Computed mean nearest-neighbour distance and density of crystals of space group P2/m

Using UPET 0.3.1 with PET-MAD-S 1.6, we computed the mean nearest-neighbour distance and density of 18 crystals of space group P2/m. The results are listed in the table. The mean atomic mass followed from the formula and was therefore not one of the calculated results.

```json
[
  {"crystal": "Cs5RbI6", "mean atomic mass (u)": 125.95, "mean nearest-neighbour distance (Å)": 3.934, "density (g/cm³)": 4.377},
  {"crystal": "Cs5RbCl6", "mean atomic mass (u)": 80.23, "mean nearest-neighbour distance (Å)": 3.527, "density (g/cm³)": 3.844},
  {"crystal": "Pb6SeS5", "mean atomic mass (u)": 123.54, "mean nearest-neighbour distance (Å)": 2.994, "density (g/cm³)": 7.535},
  {"crystal": "Au2PdPt", "mean atomic mass (u)": 173.86, "mean nearest-neighbour distance (Å)": 2.828, "density (g/cm³)": 17.738},
  {"crystal": "HfNbMo2", "mean atomic mass (u)": 115.82, "mean nearest-neighbour distance (Å)": 2.786, "density (g/cm³)": 11.006},
  {"crystal": "TaNbW2", "mean atomic mass (u)": 160.38, "mean nearest-neighbour distance (Å)": 2.782, "density (g/cm³)": 15.779},
  {"crystal": "TiTa2W3", "mean atomic mass (u)": 160.21, "mean nearest-neighbour distance (Å)": 2.767, "density (g/cm³)": 16.012},
  {"crystal": "Al3SbAs2", "mean atomic mass (u)": 58.76, "mean nearest-neighbour distance (Å)": 2.671, "density (g/cm³)": 4.854},
  {"crystal": "MgAlSe2I", "mean atomic mass (u)": 67.23, "mean nearest-neighbour distance (Å)": 2.602, "density (g/cm³)": 4.031},
  {"crystal": "La4S3O3", "mean atomic mass (u)": 69.98, "mean nearest-neighbour distance (Å)": 2.566, "density (g/cm³)": 5.307},
  {"crystal": "CoBiTe", "mean atomic mass (u)": 131.84, "mean nearest-neighbour distance (Å)": 2.555, "density (g/cm³)": 9.820},
  {"crystal": "Cu5Au", "mean atomic mass (u)": 85.78, "mean nearest-neighbour distance (Å)": 2.532, "density (g/cm³)": 11.229},
  {"crystal": "LaLuF6", "mean atomic mass (u)": 53.48, "mean nearest-neighbour distance (Å)": 2.265, "density (g/cm³)": 5.652},
  {"crystal": "Nb6CN5", "mean atomic mass (u)": 53.29, "mean nearest-neighbour distance (Å)": 2.177, "density (g/cm³)": 8.077},
  {"crystal": "Ta6CN5", "mean atomic mass (u)": 97.31, "mean nearest-neighbour distance (Å)": 2.160, "density (g/cm³)": 14.942},
  {"crystal": "Al5InN6", "mean atomic mass (u)": 27.81, "mean nearest-neighbour distance (Å)": 2.034, "density (g/cm³)": 5.123},
  {"crystal": "GeSn3O8", "mean atomic mass (u)": 46.40, "mean nearest-neighbour distance (Å)": 1.985, "density (g/cm³)": 6.768},
  {"crystal": "GaInCu2O4", "mean atomic mass (u)": 46.95, "mean nearest-neighbour distance (Å)": 1.896, "density (g/cm³)": 6.380}
]
```

I found that a larger mean nearest-neighbour distance usually went together with a higher mean atomic mass. This did not hold for Cs5RbCl6 and CoBiTe. The mean nearest-neighbour distance of Cs5RbCl6 was larger, 3.527 Å against 2.555 Å, yet its mean atomic mass was lower, 80.23 u against 131.84 u. For MgAlSe2I and CoBiTe, the mean nearest-neighbour distance was nearly equal, 2.602 Å against 2.555 Å, yet the mean atomic mass differed clearly, 67.23 u against 131.84 u.